The maximum shift of a host atom and outward shift of the neighbours of point defects in crystals that contain phosphorus

Calculations with PBEsol in Quantum ESPRESSO 7.5 yield the maximum shift of a host atom and outward shift of the neighbours for 9 point defects in crystals that contain phosphorus. These values make up the table.

```
crystal      crystal structure                                             defect  max. shift of a host atom (Å)  mean outward shift of neighbours (Å)
Al3In3Sb4P2               P3m1  Al-on-In antisite (site 1 of 3), cell of 36 atoms                           0.16                                 -0.14
GaIn3P4                  P-43m                 In-on-P antisite, cell of 32 atoms                           0.21                                  0.17
GaIn3As2P2                Amm2        As vacancy (next to 4 In), cell of 31 atoms                           0.42                                 -0.38
AlGaAsP                    R3m                       As vacancy, cell of 27 atoms                           0.37                                 -0.30
WP                      I4_1md                        W vacancy, cell of 35 atoms                           0.12                                 -0.09
GaP                zinc blende                       Ga vacancy, cell of 31 atoms                           0.16                                 -0.16
Ga6Sb2AsP3                  Pm   As-on-P antisite (site 2 of 3), cell of 24 atoms                           0.07                                  0.06
CdP2                    Pna2_1                       Cd vacancy, cell of 23 atoms                           0.27                                 -0.17
Al5In2AsP6                 R3m         Al vacancy (site 5 of 5), cell of 41 atoms                           2.19                                 -0.63
```

The outward shift of the neighbours mostly falls as the maximum shift of a host atom rises. Compare the In-on-P antisite in GaIn3P4 with the W vacancy in WP. The maximum shift of a host atom is 0.21 Å for the In-on-P antisite in GaIn3P4 and 0.12 Å for the W vacancy in WP. The outward shift of the neighbours, however, is 0.17 Å for the In-on-P antisite in GaIn3P4 and -0.09 Å for the W vacancy in WP, so it is larger for the In-on-P antisite in GaIn3P4. The maximum shift of a host atom ranges from 0.07 Å for the As-on-P antisite in Ga6Sb2AsP3 to 2.19 Å for the Al vacancy in Al5In2AsP6. For the 3 crystals that contain aluminium, the mean maximum shift of a host atom is 0.91 Å. It is 0.21 Å for all other crystals.